# Calculated surface energy and mean nearest-neighbour distance for films with (100) faces

This table holds surface energy and mean nearest-neighbour distance for 18 films with (100) faces. The values come from PET-OMat-S calculations run in UPET.

| crystal | crystal structure | film | surface energy (J/m²) | mean nearest-neighbour distance (Å) |
|---|---|---|---|---|
| YCrO3(100) | Pnma | 11.0 Å | 1.476 | 2.0297 |
| HfTi5N6(100) | C2/m | 19.4 Å | 1.393 | 2.1042 |
| MgZn4S5(100) | Imm2 | 5.7 Å | 0.474 | 2.3104 |
| CrP(100) | Pnma | 7.9 Å | 2.485 | 2.3288 |
| NiPdGe2(100) | Pmn2_1 | 5.4 Å | 1.043 | 2.3926 |
| BaFe2AsP(100) | I4mm | 5.8 Å | 1.120 | 2.4369 |
| BaNi2AsP(100) | I4mm | 7.9 Å | 0.592 | 2.4417 |
| WP(100) | Pnma | 8.5 Å | 2.137 | 2.4596 |
| MnAlGe(100) | P4/nmm | 7.7 Å | 1.332 | 2.5091 |
| VReSi4(100) | C2/m | 11.5 Å | 2.237 | 2.5281 |
| NbMoAs2(100) | Imm2 | 10.0 Å | 1.644 | 2.5769 |
| AlCu(100) | C2/m | 8.6 Å | 0.774 | 2.5809 |
| WMo(100) | Cmmm | 4.7 Å | 3.545 | 2.6415 |
| V2Al5(100) | P4/mbm | 13.4 Å | 1.894 | 2.6482 |
| Nb2Mo3(100) | C2/m | 12.9 Å | 2.527 | 2.6494 |
| SrCu2Sb2(100) | P4/nmm | 4.5 Å | 0.488 | 2.6921 |
| Ta8Pt(100) | I4/mmm | 19.2 Å | 2.994 | 2.8112 |
| Al5Cd2(100) | I4/mmm | 7.4 Å | 0.643 | 2.8251 |

For the mean nearest-neighbour distance, the two ends of the table are YCrO3(100) at 2.0297 Å and Al5Cd2(100) at 2.8251 Å. Sorting the crystals by surface energy leaves the mean nearest-neighbour distances without a clear trend.